This table holds the distance to the site's neighbours, density of states near the Fermi level and change in volume per atom that I calculated for 11 point defects in crystals that contain tin. The calculations were done with r2SCAN in the unnamed code.

| crystal | crystal structure | defect | mean distance to neighbours (Å) | DOS within 0.4 eV of the Fermi level (states/eV per atom) | change in volume (%) |
|---|---|---|---|---|---|
| Au5Sn | R32 | 2.5% Ga | 2.96 | 0.25 | 0.2 |
| Li7Sn2 | Cmmm | In-doped, cell of 36 atoms | 3.04 | 0.19 | 0.5 |
| SiSn | Cm | Sb-doped, cell of 32 atoms | 2.70 | 0.18 | 0.1 |
| La5Sn3 | P6_3/mcm | 16.7% Ga | 3.53 | 0.91 | −1.1 |
| SiSn2Pb | P2_1/m | Ga-doped, cell of 32 atoms | 2.61 | 0.17 | −2.1 |
| GeSn | P3m1 | 6.25% Bi | 2.83 | 0.15 | 1.3 |
| SnC | P3m1 | B-doped, cell of 24 atoms | 1.59 | 0.08 | 0.9 |
| Cu3Ag3Sn2 | Pmm2 | 8.33% Cd, −0.75% biaxial strain in the (100) plane | 2.89 | 0.26 | 0.7 |
| In3Au2Sn | R3m | Cd-doped, cell of 24 atoms | 2.87 | 0.33 | −0.8 |
| SiSn9 | R3m | 11.1% Al | 2.66 | 0.25 | −3.4 |
| GeSn2C | P-4m2 | Al-doped, cell of 32 atoms | 2.28 | 0.18 | −1.8 |

Crystals with a higher density of states near the Fermi level mostly have a larger distance to the site's neighbours as well. Cd-doped In3Au2Sn and In-doped Li7Sn2 are an exception. Cd-doped In3Au2Sn has the higher density of states near the Fermi level (0.33 states/eV per atom against 0.19 states/eV per atom). Yet its distance to the site's neighbours is smaller, at 2.87 Å against 3.04 Å.